# Effective electron mass, bulk modulus, Young's modulus and lattice parameter c across a set of crystals of space group R3

Using the unnamed code with rVV10, the effective electron mass, bulk modulus, Young's modulus and lattice parameter c were calculated for 6 crystals of space group R3. The table below shows what came out.

\begin{tabular}{lrrrr}
\hline
crystal & electron mass (mₑ) & bulk modulus (GPa) & Young's modulus (GPa) & c (Å) \\
\hline
Cr2SiGeTe6 & 0.9 & 32 & 44 & 20.6580 \\
GaAsP2Se6 & 0.2 & 24 & 19 & 19.9526 \\
NiIClO8 & 0.7 & 25 & 42 & 21.8142 \\
Cd2AsPSe6 & 0.1 & 30 & 38 & 20.1742 \\
Cr2SiGeSe6 & 1.3 & 38 & 51 & 19.4630 \\
Mg2AsPSe6 & 0.6 & 29 & 42 & 20.2767 \\
\hline
\end{tabular}

Among these crystals, the effective electron mass is largest for Cr2SiGeSe6, where it reaches 1.3 mₑ. It is smallest for Cd2AsPSe6, at 0.1 mₑ. In this table, a higher Young's modulus mostly comes with a larger effective electron mass. We should read this as a tendency, since not every pair of crystals follows it. We can see an exception when we compare Cd2AsPSe6 with GaAsP2Se6. Cd2AsPSe6 has the higher Young's modulus (38 GPa against 19 GPa), and yet its effective electron mass of 0.1 mₑ is smaller than the 0.2 mₑ of GaAsP2Se6. If we pick out the 3 crystals that contain phosphorus, their mean effective electron mass comes to 0.3 mₑ. The others have a mean effective electron mass of 1.0 mₑ.